# Calculated shear modulus, bulk modulus and mean nearest-neighbour distance of crystals that contain oxygen

Values of shear modulus, bulk modulus and mean nearest-neighbour distance for 8 crystals that contain oxygen are given below. They were calculated with SevenNet at the SevenNet-l3i5 level.

```
crystal	shear modulus (GPa)	bulk modulus (GPa)	mean nearest-neighbour distance (Å)
SrHfO3 (cubic perovskite)	96.8	164.36	2.24
Zr4HfO10 (I4/m)	95.6	235.13	2.21
NaNb2BiO6 (Fm-3m)	53.9	167.49	2.20
LaTiBiO6 (P312)	42.6	117.09	2.06
MgZn5O6 (P31m)	40.1	127.35	2.00
MoTe2O9 (Cmmm)	97.3	132.62	1.93
Mn2GeO4 (spinel)	52.1	159.16	1.93
SiSn3O8 (C2)	41.7	104.87	1.91
```

Crystals with a higher bulk modulus mostly have a larger mean nearest-neighbour distance as well. Compare Mn2GeO4 with LaTiBiO6. The bulk modulus is 159.16 GPa for Mn2GeO4 and 117.09 GPa for LaTiBiO6. The mean nearest-neighbour distance is 1.93 Å for Mn2GeO4 and 2.06 Å for LaTiBiO6, so Mn2GeO4 has the smaller mean nearest-neighbour distance despite its higher bulk modulus. For SrHfO3 the mean nearest-neighbour distance is 2.24 Å, the largest value here. For SiSn3O8 it is 1.91 Å, the smallest value.